### Mean nearest-neighbour distances computed for crystals that contain cobalt

Values of mean nearest-neighbour distances for 10 crystals that contain cobalt follow. They were calculated with HSE06 in the unnamed plane-wave code. Mean atomic masses follow from the formulas, not from the calculations.

| crystal | mean atomic mass (u) | mean nearest-neighbour distance (Å) |
|---|---|---|
| CoCu3 (Cu3Au type) | 62 | 2.5848 |
| Co2NiCuSn4 (C2/m) | 89 | 2.5516 |
| Co2B (antifluorite) | 43 | 2.1081 |
| Nb3Co2Cu (P4/mmm) | 77 | 2.6442 |
| Co2C (Pnnm) | 43 | 1.8648 |
| Fe5Co (P-62m) | 56 | 2.3605 |
| LiCoNiGe (F-43m) | 49 | 2.4045 |
| Nb5Co4W (P4/mmm) | 88 | 2.6485 |
| CoNiPt2 (P4/mmm) | 127 | 2.6490 |
| Ta2Co4Si3Ge (Amm2) | 75 | 2.2996 |

- Mean atomic mass and mean nearest-neighbour distance tend to rise together.
- The trend does not hold for Co2NiCuSn4 and Nb3Co2Cu. Co2NiCuSn4 has the higher mean atomic mass, 89 u against 77 u, but its mean nearest-neighbour distance is smaller, 2.5516 Å against 2.6442 Å.
- At 2.6490 Å, the mean nearest-neighbour distance of CoNiPt2 is the largest mean nearest-neighbour distance in the table. At 1.8648 Å, that of Co2C is the smallest mean nearest-neighbour distance.